## Calculated defect formation energy and gap between filled and empty levels for point defects in crystals that contain oxygen

Calculated with PBE in VASP 6.6.1: defect formation energy and gap between filled and empty levels for 16 point defects in crystals that contain oxygen.

\begin{tabular}{lrrrr}
\hline
crystal & crystal structure & defect & defect formation energy (eV) & gap between filled and empty levels (eV) \\
\hline
HfTiO4 & P-42\_1m & Hf-on-Ti antisite, cell of 24 atoms & -1.4 & 2.432 \\
GeSnO4 & P2\_1/c & Li interstitial, cell of 37 atoms & -1.2 & 0.000 \\
ScAl3O6 & R3 & Sc-on-Al antisite (site 1 of 3), cell of 40 atoms & -0.5 & 4.840 \\
ZrHfO4 & Pmmn & Zr-on-Hf antisite, cell of 48 atoms & 0.3 & 4.190 \\
AlInO3 & R32 & F interstitial, cell of 41 atoms & 0.9 & 1.247 \\
AlGa2InO6 & R3 & In-on-Ga antisite (site 2 of 2), cell of 40 atoms & 1.2 & 2.416 \\
AlGaIn2O6 & P-6m2 & Al interstitial, cell of 31 atoms & 1.4 & 0.000 \\
HfO2 & P2\_1/c & Li interstitial, cell of 25 atoms & 1.4 & 0.000 \\
InCuO2 & R-3m & Cu interstitial, −2\% biaxial strain in the (0001) plane, cell of 29 atoms & 2.2 & 0.000 \\
CaO & I4/mmm & Li interstitial, +3\% biaxial strain in the (001) plane, cell of 33 atoms & 2.6 & 0.000 \\
Zn4CdO5 & R3m & O vacancy (site 2 of 5), cell of 29 atoms & 3.3 & 0.823 \\
Y2O3 & R-3c & Y vacancy, cell of 29 atoms & 4.1 & 0.000 \\
Al2GaInO6 & R3 & In-on-Al antisite (site 1 of 2), cell of 40 atoms & 4.4 & 2.820 \\
Mg3ZnO4 & Pm-3m & O vacancy (next to 6 Mg), cell of 31 atoms & 6.7 & 1.375 \\
Ta2O5 & C2/m & Ta vacancy, cell of 27 atoms & 8.1 & 0.307 \\
BaTi2PbO6 & Imm2 & Ti vacancy, cell of 29 atoms & 12.3 & 0.668 \\
\hline
\end{tabular}

In this set, gap between filled and empty levels does not follow defect formation energy in any clear way.